The values below are calculated, not measured. They give the volume per atom, band gap and density of 9 crystals of space group P6_3mc, from r2SCAN runs in VASP.

\begin{tabular}{lrrr}
\hline
crystal & volume per atom (Å³) & band gap (eV) & density (g/cm³) \\
\hline
ZnSe & 22.78 & 1.89 & 5.26 \\
La7Ni3 & 28.40 & 0.00 & 6.72 \\
HfTaAlC & 15.25 & 0.00 & 10.85 \\
NbC & 14.05 & 0.00 & 6.20 \\
TiNbAlC & 14.16 & 0.00 & 5.27 \\
Na6ZnSe4 & 24.12 & 2.31 & 3.25 \\
HgS & 26.17 & 0.00 & 7.38 \\
ZnO & 11.88 & 1.17 & 5.69 \\
ZnS & 19.56 & 2.76 & 4.14 \\
\hline
\end{tabular}

The density ranges from 3.25 g/cm³ for Na6ZnSe4 to 10.85 g/cm³ for HfTaAlC. Crystals with a higher density mostly have a smaller band gap. There are exceptions. Compare ZnO and TiNbAlC: density 5.69 g/cm³ and 5.27 g/cm³, band gap 1.17 eV and 0.00 eV. Here the crystal with the higher density has the larger band gap, against the trend. In the series ZnO 5.69 g/cm³, ZnS 4.14 g/cm³, ZnSe 5.26 g/cm³, one element moves down its group. The density does not change in one direction. ZnSe and TiNbAlC have nearly the same density: 5.26 g/cm³ and 5.27 g/cm³. Their band gap differs clearly, 1.89 eV against 0.00 eV. Of the crystals here, 4 contain zinc. For them the mean density is 4.58 g/cm³, against 7.28 g/cm³ for the others.